Listed below are 10 tellurium-doped crystals that contain sulfur, each with its gap between filled and empty levels and substitution energy as calculated with r2SCAN in VASP 6.6.1.

```
crystal     crystal structure                             defect  gap between filled and empty levels (eV)  substitution energy (eV)
BiAs2S4                    P1         Te-doped, cell of 28 atoms                                       0.0                       1.6
Cd4Hg2Se5S               P3m1         Te-doped, cell of 36 atoms                                       0.2                       0.4
TiSn3S8                  R-3m         Te-doped, cell of 24 atoms                                       0.4                       0.8
Hf3Se5S                     –  Te-doped, sheet, cell of 36 atoms                                       1.0                       1.3
ZnS                    P6_3mc         Te-doped, cell of 48 atoms                                       1.0                       4.4
Cd4Se3S                  P3m1         Te-doped, cell of 32 atoms                                       1.0                       0.5
Cd3SeS2                  Imm2         Te-doped, cell of 30 atoms                                       1.3                       0.6
BeCd3S4                 P-43m         Te-doped, cell of 32 atoms                                       1.8                       1.0
CdZnS2                   P3m1         Te-doped, cell of 36 atoms                                       1.8                       0.7
MgZn2Cd2S5                R3m         Te-doped, cell of 40 atoms                                       2.0                       1.7
```

No clear connection between the substitution energy and the gap between filled and empty levels appears in these data. Splitting the table, the 3 crystals that contain zinc average 1.6 eV in gap between filled and empty levels, and the rest 0.8 eV. The defects are neutral, and their energies are for atoms exchanged with the pure elements.